Crystals that contain aluminium: mean nearest-neighbour distance and density

The table gives mean nearest-neighbour distance and density of 18 crystals that contain aluminium. These are calculated values, obtained with PET-OMat-S in UPET 0.3.1. Mean atomic mass is included for reference. It is derived from the formula alone.

```
crystal,mean atomic mass (u),mean nearest-neighbour distance (Å),density (g/cm³)
La2Al2InSb (Imm2),94.73,2.89,5.8
AlGaB4As6 (Cm),49.12,2.16,4.8
AlIr (P3m1),109.60,2.57,12.5
TaAl2 (fluorite),78.30,2.72,6.3
Al3Mo2 (I4/mmm),54.57,2.62,5.8
Al2Ga2AsN3 (Fmm2),38.79,2.01,4.7
Al2GaIn5Se8 (C2),83.10,2.64,5.0
Al3Ga2As2N3 (Cm),41.23,2.13,4.6
Mn2Al5 (P4/mbm),34.97,2.61,4.0
AlGa4Sb5 (Cm),91.47,2.69,5.1
AlGa5P6 (Cm),46.79,2.38,3.7
AlGaInSb3 (Cm),96.13,2.72,5.0
LaY3Al8 (P-4m2),51.79,2.95,4.1
V3Al2Mo3 (Pmm2),61.83,2.61,7.0
Al3InPd2 (Fmm2),68.10,2.65,6.4
AlCuS2 (I-42d),38.66,2.29,3.4
Y2Sc3AlN6 (Pmmm),35.31,2.26,4.8
AlNi (NiAs type),42.84,2.50,5.7
```

Crystals with a higher mean atomic mass mostly have a higher density as well. Compare AlGaInSb3 and V3Al2Mo3. Mean atomic mass: 96.13 u and 61.83 u. Density: 5.0 g/cm³ and 7.0 g/cm³. So AlGaInSb3 has the higher mean atomic mass but the lower density.

AlGaInSb3 has the heavier atoms but is still the less dense of the two. Its atoms take up more room: 32.12 Å³ per atom against 14.71 Å³ for V3Al2Mo3. Density is mean atomic mass over volume per atom, so this accounts for the difference. AlGa5P6 and Y2Sc3AlN6 are another exception. AlGa5P6 has the higher mean atomic mass (46.79 u against 35.31 u), but its density is lower (3.7 g/cm³ against 4.8 g/cm³). Density is mean atomic mass divided by volume per atom. AlGa5P6 has the heavier atoms, but its volume per atom is 20.90 Å³, against 12.28 Å³ for Y2Sc3AlN6. That makes AlGa5P6 the less dense one. The density of AlIr is the highest in the set (12.5 g/cm³). The density of AlCuS2 is the lowest (3.4 g/cm³).